Computed maximum shift of a host atom and defect formation energy of point defects in crystals that contain sodium

r2SCAN calculations in GPAW supplied the maximum shift of a host atom and defect formation energy of the 8 point defects in crystals that contain sodium in the following table.

```
crystal    crystal structure                                      defect  max. shift of a host atom (Å)  defect formation energy (eV)
Na2H               CdI2 type            H interstitial, cell of 28 atoms                            0.1                          -0.1
NaCuSe                P4/nmm                Cu vacancy, cell of 23 atoms                            0.1                          -0.1
Na6BrClO2              Fm-3m         Br-on-Cl antisite, cell of 40 atoms                            0.0                           0.2
NaAlSi                P4/nmm         Al-on-Na antisite, cell of 24 atoms                            0.1                           1.8
NaPSe2                  C2/m  Se vacancy (5-fold site), cell of 31 atoms                            1.1                           1.9
NaLi3S2                Fd-3m            S interstitial, cell of 25 atoms                            0.3                           2.8
NaAlI4                  Pnma   I vacancy (site 1 of 3), cell of 23 atoms                            0.2                           2.8
Na3AgS2                 Ibam                 S vacancy, cell of 23 atoms                            0.4                           3.8
```

Sorting the table by defect formation energy shows the maximum shift of a host atom increasing for the most part. The Br-on-Cl antisite in Na6BrClO2 and the H interstitial in Na2H do not fit the pattern. With 0.2 eV, the Br-on-Cl antisite in Na6BrClO2 has a higher defect formation energy than the H interstitial in Na2H with -0.1 eV, yet the maximum shift of a host atom of the Br-on-Cl antisite in Na6BrClO2 (0.0 Å) is smaller than that of the H interstitial in Na2H (0.1 Å). No crystal in the table exceeds the Se vacancy in NaPSe2 in maximum shift of a host atom (1.1 Å), and none falls below the Br-on-Cl antisite in Na6BrClO2 (0.0 Å).